Table of mean nearest-neighbour distance, in-plane Young's modulus and band gap for sheets that contain scandium

Listed here are 6 sheets that contain scandium with their mean nearest-neighbour distance, in-plane Young's modulus and band gap. These are calculated values, obtained with PBEsol in VASP 6.6.1, not measurements.

```
crystal   mean nearest-neighbour distance (Å)  in-plane Young's modulus (N/m)  band gap (eV)
Sc2CdSe4                                 2.55                              47          1.259
Sc2Te3                                   2.85                              65          0.388
ScCl3                                    2.48                              19          3.907
Sc2Ge2S5                                 2.57                             153          0.858
ScTeI                                    2.87                              36          1.218
ScSnSbS4                                 2.66                              95          0.920
```

The band gap and the in-plane Young's modulus tend to run in opposite directions here. Where the band gap is larger, the in-plane Young's modulus is mostly lower. One exception is Sc2CdSe4. Its band gap is larger than that of ScTeI (1.259 eV against 1.218 eV), yet its in-plane Young's modulus is higher (47 N/m against 36 N/m). Among these crystals the band gap is largest for ScCl3 and smallest for Sc2Te3, with values of 3.907 eV and 0.388 eV.